## Data for crystals of three elements: longitudinal speed of sound and density

Listed below are 8 crystals of three elements with their longitudinal speed of sound and density. All values were computed with PET-OMat-S using UPET 0.3.1.

```json
[
  {"crystal": "In2SbP (R-3m)", "longitudinal speed of sound (km/s)": 3.44, "density (g/cm³)": 6.31},
  {"crystal": "Ca3SiTe (P-6m2)", "longitudinal speed of sound (km/s)": 4.20, "density (g/cm³)": 3.00},
  {"crystal": "FeSbO3 (R3m)", "longitudinal speed of sound (km/s)": 4.40, "density (g/cm³)": 5.44},
  {"crystal": "GaIn2P3 (Cmc2_1)", "longitudinal speed of sound (km/s)": 5.04, "density (g/cm³)": 4.45},
  {"crystal": "Co2NiS4 (C2/m)", "longitudinal speed of sound (km/s)": 5.77, "density (g/cm³)": 5.13},
  {"crystal": "Ni7IrSi4 (P-3m1)", "longitudinal speed of sound (km/s)": 5.88, "density (g/cm³)": 8.77},
  {"crystal": "AlRe2B2 (Cmmm)", "longitudinal speed of sound (km/s)": 5.89, "density (g/cm³)": 12.99},
  {"crystal": "MgCo3O4 (Amm2)", "longitudinal speed of sound (km/s)": 5.94, "density (g/cm³)": 4.27}
]
```

No trend linking longitudinal speed of sound to density is evident in the data.